**Values of effective hole mass, band gap and effective electron mass in crystals of three elements**

What follows is a table of effective hole mass, band gap and effective electron mass for 10 crystals of three elements, computed with WC in ABINIT. The crystal structures themselves had been relaxed beforehand with a different method, r2SCAN.

| crystal | hole mass (mₑ) | band gap (eV) | electron mass (mₑ) |
|---|---|---|---|
| HfSiO4 (P-42_1m) | 2.15 | 3.07 | 1.490 |
| CsCu3S2 (P-3m1) | 0.66 | 1.56 | 0.454 |
| CsLi3S2 (P-3m1) | 2.55 | 2.62 | 0.429 |
| Si3SnO8 (C2/m) | 1.31 | 3.39 | 0.374 |
| CsAu3S2 (P-3m1) | 0.55 | 2.02 | 0.364 |
| ScInN2 (Pmn2_1) | 1.10 | 1.50 | 0.336 |
| Ga2BP3 (Imm2) | 0.24 | 0.74 | 0.329 |
| KPbCl3 (cubic perovskite) | 0.19 | 1.95 | 0.260 |
| HfSnO3 (cubic perovskite) | 0.38 | 1.72 | 0.243 |
| MgZn3O4 (P3m1) | 0.63 | 1.11 | 0.197 |

CsLi3S2 has the largest effective hole mass in the table, at 2.55 mₑ. The smallest effective hole mass belongs to KPbCl3, at 0.19 mₑ. There is a tendency for a larger effective hole mass to go with a larger effective electron mass. It is a tendency, not a strict rule. An example that does not fit is MgZn3O4, whose effective hole mass of 0.63 mₑ is larger than the 0.24 mₑ of Ga2BP3, while its effective electron mass, at 0.197 mₑ, is smaller than the 0.329 mₑ of Ga2BP3.